### Calculated values of work function and density of states near the Fermi level for films with (010) faces that contain molybdenum

Listed below are the work function and density of states near the Fermi level of 9 films with (010) faces that contain molybdenum, each computed at the PBEsol level with SIESTA 5.4.2. All crystal structures had been relaxed with PBE before these calculations.

```
crystal,crystal structure,film,work function (eV),DOS within 0.2 eV of the Fermi level (states/eV per atom)
WMo(010),Cmmm,6.7 Å,4.60,0.90
WMoSi4(010),Cmmm,3.9 Å,4.48,1.11
MoSiGe(010),Cmmm,12.1 Å,4.39,0.41
Nb2WMo(010),Cmm2,6.9 Å,4.33,1.11
NbW2Mo3(010),Amm2,4.5 Å,4.31,1.12
NbWMo2(010),Cmm2,9.1 Å,4.27,0.80
Nb2WMo2(010),Fmm2,4.6 Å,4.21,1.12
TiMo(010),Cmmm,11.7 Å,4.17,1.22
TiNbMo2(010),Imm2,4.5 Å,4.07,1.38
```

With 4.60 eV, WMo(010) showed the largest work function of all entries. At the other end, the work function of TiNbMo2(010) was 4.07 eV. The work function tended to be smaller where the density of states near the Fermi level was higher, with some exceptions. The trend was broken by WMoSi4(010) and NbWMo2(010): although the density of states near the Fermi level was higher for WMoSi4(010) (1.11 states/eV per atom) than for NbWMo2(010) (0.80 states/eV per atom), the work function of WMoSi4(010) was larger, at 4.48 eV against 4.27 eV. For the 5 crystals that contain niobium, the work function averaged 4.24 eV. The other crystals averaged 4.41 eV.